Calculated change in volume per atom and distance to the site's neighbours of point defects in crystals that contain arsenic

The table lists the change in volume per atom and distance to the site's neighbours of 11 point defects in crystals that contain arsenic, calculated with PBEsol in VASP.

\begin{tabular}{lrrrr}
\hline
crystal & crystal structure & defect & change in volume (\%) & mean distance to neighbours (Å) \\
\hline
GaAlAs2 & P3m1 & Pb-doped, cell of 36 atoms & 2.21 & 2.75 \\
Al5GaAs2P4 & Cm & Sb-doped, cell of 36 atoms & 2.04 & 2.59 \\
In3Sb2As & P3m1 & 8.33\% Pb & 1.55 & 2.87 \\
AlInAsP & R3m & 25\% Sn & 1.07 & 2.68 \\
GaInAs2 & Cm & 12.5\% Ge & 0.97 & 2.51 \\
Rb2Zn3GeAs4 & C222 & 12.5\% S & 0.40 & 2.52 \\
Nb2AsP & Imm2 & 11.1\% Si & 0.34 & 2.58 \\
TaAs2 & C2/m & 4.17\% P & -0.46 & 2.65 \\
AlIn3Sb2As2 & C2 & 12.5\% Si & -1.57 & 2.55 \\
In2AsP & P3m1 & Fe-doped, cell of 36 atoms & -1.81 & 2.35 \\
AlIn3SbAsP2 & Pm & 8.33\% Zn & -2.09 & 2.48 \\
\hline
\end{tabular}

In most cases, the crystals with the larger distance to the site's neighbours also have the larger change in volume per atom. A departure from this pattern appears for TaAs2 with 4.17% P and GaInAs2 with 12.5% Ge. The distance to the site's neighbours is larger for TaAs2 with 4.17% P (2.65 Å) than for GaInAs2 with 12.5% Ge (2.51 Å), yet the change in volume per atom is smaller for TaAs2 with 4.17% P (-0.46 %) than for GaInAs2 with 12.5% Ge (0.97 %). The change in volume per atom is largest for Pb-doped GaAlAs2 and smallest for AlIn3SbAsP2 with 8.33% Zn. A mean change in volume per atom of 1.74 % is found for the 3 crystals that contain gallium, while the other crystals average -0.32 %.